For 13 films that contain aluminium we calculated the work function and surface energy with PBE in Quantum ESPRESSO 7.5, and the table collects those values.

```
crystal          crystal structure    film  work function (eV)  surface energy (J/m²)
La2AlPtSi2(100)               Imm2   8.5 Å                3.44                  1.214
Ti2AlAs(100)                  Imm2   5.1 Å                3.69                  1.423
Al4W(110)                     I4/m  13.9 Å                4.01                  1.627
Al5Mo(10-10)                P6_322   8.5 Å                4.11                  1.903
Al2Cu(100)                    C2/m  20.1 Å                4.20                  0.849
Al3Ni(11-20)                  R-3m   7.2 Å                4.23                  1.243
Al2Ru(100)                  I4/mmm   9.5 Å                4.30                  2.454
Al2Ni3Sb2(010)                  Cm   3.9 Å                4.47                  1.107
Al2Pt(110)            antifluorite  12.6 Å                4.50                  1.308
VAlCoCu(110)                  P4mm   5.9 Å                4.59                  1.811
MnAlAu2(110)               Heusler   9.0 Å                4.62                  0.970
AlNi(110)                CsCl type   6.1 Å                4.73                  1.561
Al2Pd3(110)                 I4/mmm   6.5 Å                4.76                  1.298
```

Knowing the work function of a crystal in this table doesn't really tell you much about its surface energy.